Crystals of space group R3m: elastic constant C12 and longitudinal speed of sound

Below are 12 crystals of space group R3m. Their elastic constant C12 and longitudinal speed of sound were calculated using PET-OMat-S as implemented in UPET 0.3.1.

| crystal | C12 (GPa) | longitudinal speed of sound (km/s) |
|---|---|---|
| CoIr2Ru2 | 162.5 | 5.71 |
| TaNbMoC2 | 145.5 | 6.42 |
| Hf6TaC4N3 | 140.9 | 5.94 |
| ScAl2InN4 | 135.8 | 8.34 |
| CoNi2Cu | 133.5 | 5.73 |
| ZnGeN2 | 95.6 | 6.53 |
| Nb3Mn3Al2 | 90.5 | 5.47 |
| Y5Ga2N7 | 87.7 | 5.70 |
| MgZn3Cd3Se7 | 33.6 | 3.86 |
| InHgPSe | 28.6 | 3.52 |
| Zn5Hg2Te6S | 27.9 | 3.23 |
| AlGaBi2 | 22.6 | 3.18 |

In most cases a crystal with a higher elastic constant C12 also has a higher longitudinal speed of sound. One exception is CoIr2Ru2, whose elastic constant C12 of 162.5 GPa is higher than the 95.6 GPa of ZnGeN2, whilst its longitudinal speed of sound, 5.71 km/s, is lower than 6.53 km/s. ScAl2InN4 and CoNi2Cu have nearly the same elastic constant C12 (135.8 GPa and 133.5 GPa) but clearly different longitudinal speeds of sound (8.34 km/s and 5.73 km/s).